**Table of density of states near the Fermi level and change in volume per atom for a set of point defects in crystals that contain molybdenum**

This table brings together the density of states near the Fermi level and change in volume per atom of 10 point defects in crystals that contain molybdenum. The numbers come from calculations with PBE in VASP 6.6.1.

| crystal | crystal structure | defect | DOS within 0.4 eV of the Fermi level (states/eV per atom) | change in volume (%) |
|---|---|---|---|---|
| TaMo | Cmmm | 12.5% Fe | 0.725 | -1.62 |
| Mo | bcc | 6.25% Re | 0.700 | -0.44 |
| TiNb3Mo2C3 | P3m1 | 8.33% N | 0.545 | -0.12 |
| VMoC | Cm | 12.5% Nb, +1% biaxial strain in the (11-20) plane | 0.506 | 0.82 |
| TiMo3N4 | P-6m2 | S-doped, +1.5% biaxial strain in the (0001) plane, cell of 32 atoms | 0.498 | 1.36 |
| MoP | WC type | Se-doped, +2% biaxial strain in the (0001) plane, cell of 36 atoms | 0.441 | 0.39 |
| NbMoCN | P3m1 | 25% O | 0.418 | 0.57 |
| MoSn3S8 | R-3m | 12.5% Br | 0.348 | 5.23 |
| W3MoSi6Ge2 | Imm2 | 16.7% Zn | 0.335 | 1.34 |
| MoN | P6_3/mmc | 25% Sn | 0.304 | 14.95 |

The change in volume per atom and the density of states near the Fermi level pull in opposite directions. A larger change in volume per atom usually means a lower density of states near the Fermi level. Compare VMoC with 12.5% Nb with Se-doped MoP: the change in volume per atom is larger for VMoC with 12.5% Nb (0.82 % against 0.39 %), while the density of states near the Fermi level is higher (0.506 states/eV per atom against 0.441 states/eV per atom). At the top of the range, the change in volume per atom of MoN with 25% Sn is largest, at 14.95 %. At the bottom sits TaMo with 12.5% Fe, with -1.62 %.